Calculated mean nearest-neighbour distance, effective hole mass, formation energy and effective electron mass for crystals that contain sulfur

This table records the calculated mean nearest-neighbour distance, effective hole mass, formation energy and effective electron mass for 11 crystals that contain sulfur. All calculations were done with r2SCAN in VASP.

| crystal | mean nearest-neighbour distance (Å) | hole mass (mₑ) | formation energy (eV/atom) | electron mass (mₑ) |
|---|---|---|---|---|
| Na2Bi2SO3 (Imm2) | 2.3305 | 1.18 | -1.22 | 0.67 |
| Ba4BiPS (I4mm) | 3.1086 | 0.71 | -1.35 | 0.33 |
| Ga2Se2S (Cm) | 2.3487 | 0.82 | -0.73 | 0.20 |
| MgAg2SnS4 (I-42m) | 2.4567 | 0.47 | -0.66 | 0.20 |
| Zn2HgS3 (P3m1) | 2.3769 | 0.45 | -0.68 | 0.15 |
| Ag2HgSiTe3S (Cm) | 2.4603 | 0.23 | -0.20 | 0.14 |
| Zn3Te2S (Cmc2_1) | 2.4471 | 0.39 | -0.67 | 0.14 |
| Cd5Se2S3 (I-4m2) | 2.5824 | 0.32 | -0.77 | 0.12 |
| In2Ag2TeS3 (C2) | 2.5443 | 0.29 | -0.51 | 0.11 |
| Cd6TeSe4S (Cm) | 2.6344 | 0.31 | -0.72 | 0.10 |
| Ga4CdSb4S (R3m) | 2.5785 | 0.08 | -0.34 | 0.04 |

On the whole, the effective hole mass was smaller where the formation energy was higher, although the tendency was not strict. Against this tendency, MgAg2SnS4 had a higher formation energy than Cd5Se2S3 (-0.66 eV/atom against -0.77 eV/atom) but an effective hole mass that was larger (0.47 mₑ against 0.32 mₑ). Another exception was found for Zn3Te2S and Cd6TeSe4S. Although the formation energy of Zn3Te2S was higher (-0.67 eV/atom, compared with -0.72 eV/atom for Cd6TeSe4S), its effective hole mass of 0.39 mₑ was larger than the 0.31 mₑ of Cd6TeSe4S. Ga2Se2S and Cd6TeSe4S had nearly the same formation energy (-0.73 eV/atom and -0.72 eV/atom) but a clearly different effective hole mass: 0.82 mₑ against 0.31 mₑ. In this set, the formation energy was highest for Ag2HgSiTe3S, with -0.20 eV/atom, and lowest for Ba4BiPS, with -1.35 eV/atom. The 3 crystals that contain silver had a mean formation energy of -0.46 eV/atom, against -0.81 eV/atom for the remaining crystals.